Numerical results for crystals of space group P4/mmm that contain fluorine: density of states near the Fermi level and Fermi velocity

For 7 crystals of space group P4/mmm that contain fluorine, the density of states near the Fermi level and Fermi velocity were calculated with PBE, using GPAW, and are listed below. Unlike the other columns, the mean atomic mass comes directly from the formula.

\begin{tabular}{lrrr}
\hline
crystal & DOS within 0.2 eV of the Fermi level (states/eV per atom) & mean atomic mass (u) & mean Fermi velocity (×10⁵ m/s) \\
\hline
AuHF2 & 0.20 & 59 & 9.2 \\
LiHF2 & 0.71 & 11 & 1.7 \\
CuGePF & 0.17 & 47 & 10.8 \\
CuSnPF & 0.15 & 58 & 11.7 \\
VClF2 & 0.86 & 31 & 1.7 \\
Pb2SbF & 0.30 & 139 & 5.2 \\
CuPbPF & 0.22 & 80 & 9.5 \\
\hline
\end{tabular}

Along CuGePF 10.8 ×10⁵ m/s, CuSnPF 11.7 ×10⁵ m/s, CuPbPF 9.5 ×10⁵ m/s, where only one element changes down its group, the Fermi velocity shows no steady trend. Across the table, the Fermi velocity mostly decreases as the density of states near the Fermi level increases. CuPbPF and AuHF2 depart from this tendency. The density of states near the Fermi level of CuPbPF is higher (0.22 states/eV per atom against 0.20 states/eV per atom), but its Fermi velocity is higher (9.5 ×10⁵ m/s against 9.2 ×10⁵ m/s). The mean Fermi velocity is 10.7 ×10⁵ m/s among the 3 crystals that contain copper and 4.5 ×10⁵ m/s among the others. Calculations of this kind do not show whether all of these crystals can be made. Some exist only on paper.